In this section we turn to 9 single layers, whose band gap and ionisation energy were calculated with PBE+D3(BJ) using PySCF and are set out in the table below. All structures had first been relaxed with PBEsol, and the present calculations were carried out on these relaxed structures.

```
crystal    band gap (eV)  ionisation energy (eV)
SbAsTeSe2           0.50                    5.31
AlBSb2              0.66                    4.76
BiSbTeSe2           0.89                    5.70
GeSnS4              1.04                    6.75
AlBAs2              1.41                    5.00
AsI3                2.27                    6.20
CdI2                2.61                    6.30
CdBr2               3.53                    7.32
CdCl2               4.10                    8.03
```

The ionisation energies range from 4.76 eV for AlBSb2 up to 8.03 eV for CdCl2. The band gap and the ionisation energy tend to go together: where the band gap is larger, the ionisation energy is mostly higher as well. The tendency does not hold everywhere. Compared with BiSbTeSe2, AlBAs2 has the larger band gap (1.41 eV against 0.89 eV) but an ionisation energy that is lower, 5.00 eV against 5.70 eV. The tendency is broken as well by AsI3 and GeSnS4. Of the two, AsI3 has the larger band gap (2.27 eV against 1.04 eV), whereas its ionisation energy is lower: 6.20 eV for AsI3 and 6.75 eV for GeSnS4.